Numerical experiment: band gap and lattice parameter a of crystals of space group I4/mmm that contain gallium

In this experiment 6 crystals of space group I4/mmm that contain gallium were calculated with LDA in SIESTA 5.4.2, and their band gap and lattice parameter a are set out below.

```
crystal      band gap (eV)  a (Å)
NbGa3                 0.00  3.748
Ca3Ga2Cl2O5           2.84  3.780
Mg3Ga2Cl2O5           1.74  3.694
Ga2SeO2               0.00  3.520
Sr3Ga2Cl2O5           1.99  3.868
Ga                    0.00  2.878
```

On the whole, the band gap is larger where the lattice parameter a is larger. The tendency fails for NbGa3 relative to Mg3Ga2Cl2O5: the lattice parameter a is larger for NbGa3 (3.748 Å, as against 3.694 Å), whereas the band gap is smaller (0.00 eV, as against 1.74 eV). No monotonic trend in the band gap emerges down the group: Mg3Ga2Cl2O5 1.74 eV, Ca3Ga2Cl2O5 2.84 eV, Sr3Ga2Cl2O5 1.99 eV.